Point defects in crystals that contain arsenic: change in volume per atom and distance to the site's neighbours

Below you'll find change in volume per atom and distance to the site's neighbours for 18 point defects in crystals that contain arsenic. These are calculated values. I used VASP with PBEsol.

| crystal | crystal structure | defect | change in volume (%) | mean distance to neighbours (Å) |
|---|---|---|---|---|
| AlIn2Sb2As | P3m1 | Ge-doped, +2% biaxial strain in the (0001) plane, cell of 24 atoms | −0.599 | 2.66 |
| In5SbAs4 | R3m | 6.67% Mg | −0.583 | 2.61 |
| Ti4As3 | I-43d | Zn-doped, cell of 28 atoms | −0.123 | 2.68 |
| BaFe2AsP | I4mm | K-doped, cell of 25 atoms | −0.114 | 3.60 |
| Ga6SbAs3P2 | P3m1 | Si-doped, cell of 36 atoms | −0.087 | 2.39 |
| AlIn2As3 | I-4m2 | Si-doped, cell of 30 atoms | 0.034 | 2.50 |
| Ta3Nb2VAs3P3 | C2 | 11.1% Ge | 0.062 | 2.59 |
| Ta2AsP | Imm2 | 25% Nb | 0.143 | 2.56 |
| CdAs2 | I4_122 | 25% Se | 0.223 | 2.68 |
| Ga2SbAs | P3m1 | 11.1% S | 0.243 | 2.51 |
| Al2Ga3SbAs4 | R3m | 8.33% Se | 0.604 | 2.56 |
| GaIn7Sb7As | Cm | Te-doped, cell of 32 atoms | 0.955 | 2.93 |
| Ru2BiAsO6 | R3 | Pb-doped, cell of 40 atoms | 1.000 | 2.41 |
| Al4Ga2As5P | P3m1 | 25% Hg | 1.474 | 2.62 |
| Al4As3P | Pmm2 | 6.25% Pb | 2.248 | 2.74 |
| GaIn2AsP2 | Imm2 | Sn-doped, cell of 30 atoms | 2.508 | 2.64 |
| Al3As2P | P3m1 | 16.7% Sn | 4.746 | 2.67 |
| InAs | zinc blende | 25% Pb | 5.658 | 2.78 |

I looked for a relation between distance to the site's neighbours and change in volume per atom. In this table there isn't a clear one. Of all these crystals, InAs with 25% Pb has the largest change in volume per atom and Ge-doped AlIn2Sb2As the smallest. The values are 5.658 % and −0.599 %. The distance to the site's neighbours is almost equal for Al4As3P with 6.25% Pb (2.74 Å) and InAs with 25% Pb (2.78 Å). The change in volume per atom is not. It is 2.248 % for Al4As3P with 6.25% Pb and 5.658 % for InAs with 25% Pb.